For 18 films that contain oxygen, we calculated the electron affinity and ionisation energy with PBE, using VASP, and collect the results here.

| crystal | crystal structure | film | electron affinity (eV) | ionisation energy (eV) |
|---|---|---|---|---|
| CaO(110) | rock salt | 5.1 Å | 1.910 | 3.3 |
| Ca4ZnO5(110) | I4/m | 10.6 Å | 1.382 | 3.6 |
| RbLuSO(11-20) | R3m | 5.5 Å | 2.221 | 4.2 |
| BaAgO2(001) | – | 9 Å, Ba at the surface | 3.336 | 4.2 |
| Y2SO2(11-20) | P-3m1 | 3.8 Å | 2.305 | 5.0 |
| MgSiO3(0001) | R-3 | 18.3 Å | 1.050 | 5.1 |
| Cd2SiO4(010) | Pbam | 14.6 Å | 4.654 | 5.2 |
| MgZnO2(100) | C2/m | 6.4 Å | 3.118 | 5.2 |
| ZnCdO2(11-20) | P3m1 | 6.9 Å | 4.896 | 5.8 |
| GaInO3(001) | C2/m | 11.9 Å | 5.989 | 6.5 |
| SnO2(001) | rutile | 9.7 Å | 6.056 | 6.5 |
| SiO2(010) | – | 9 Å, O at the surface | 4.986 | 6.6 |
| NbVO5(100) | Pmn2_1 | 9.3 Å | 5.051 | 6.8 |
| TeO2(001) | P2_12_12_1 | 8.8 Å | 4.058 | 6.9 |
| GeSnO4(010) | P2_12_12 | 7.7 Å | 6.105 | 7.4 |
| Mg2As2O7(110) | C2/m | 10.4 Å | 4.364 | 7.6 |
| GeO2(100) | rutile | 15.6 Å | 6.601 | 8.2 |
| GaPO4(100) | I-4 | 7.5 Å | 5.431 | 8.5 |

The largest electron affinity in the table belongs to GeO2(100) (6.601 eV), the smallest to MgSiO3(0001) (1.050 eV). On the whole, entries whose ionisation energy is higher also show a larger electron affinity.

Despite an ionisation energy of 7.6 eV, higher than the 6.5 eV of GaInO3(001), Mg2As2O7(110) has an electron affinity of 4.364 eV, which is smaller than the 5.989 eV of GaInO3(001). TeO2(001) is another exception: its ionisation energy of 6.9 eV is higher than the 6.5 eV of SnO2(001), yet its electron affinity of 4.058 eV is smaller than the 6.056 eV of SnO2(001). The ionisation energy of MgSiO3(0001) is 5.1 eV and that of Cd2SiO4(010) is 5.2 eV, nearly equal, but the electron affinities differ clearly, 1.050 eV versus 4.654 eV.